Crystals of space group Fmmm: mean nearest-neighbour distance and minimum optical phonon frequency

For 13 crystals of space group Fmmm, mean nearest-neighbour distance and minimum optical phonon frequency were calculated with PET-MAD-S 1.6, using UPET. The table gives the results. Unlike the other columns, the mean atomic mass needs no calculation. The formula fixes it.

| crystal | mean nearest-neighbour distance (Å) | mean atomic mass (u) | min. optical phonon at Γ (cm⁻¹) |
|---|---|---|---|
| Ti8Si7Ge | 2.61 | 40.8 | 83 |
| SiGe | 2.39 | 50.4 | 127 |
| Nb2F | 2.07 | 68.3 | 139 |
| AlCuSn | 2.67 | 69.7 | 77 |
| ZrTi2Cd2Sn2 | 2.85 | 92.7 | 66 |
| AgMo4 | 2.69 | 98.3 | 33 |
| Ta2F | 2.07 | 127.0 | 89 |
| Hf2Nb3 | 2.85 | 127.1 | -49 |
| Nb3W2 | 2.76 | 129.3 | 60 |
| Nb2W3 | 2.75 | 147.5 | 59 |
| W2Mo | 2.74 | 154.5 | 109 |
| TiW4 | 2.74 | 156.6 | 63 |
| ReW2 | 2.70 | 184.6 | 86 |

Sorting by minimum optical phonon frequency brings out an inverse trend. A higher minimum optical phonon frequency generally means a smaller mean nearest-neighbour distance. The tendency does not always hold. For ZrTi2Cd2Sn2, the minimum optical phonon frequency is higher than for AgMo4 (66 cm⁻¹ against 33 cm⁻¹), and still its mean nearest-neighbour distance is larger (2.85 Å against 2.69 Å). The minimum optical phonon frequency ranges from -49 cm⁻¹ for Hf2Nb3 to 139 cm⁻¹ for Nb2F. Phonon frequencies below zero in the table are imaginary ones. Their presence means that this form of the structure is not stable.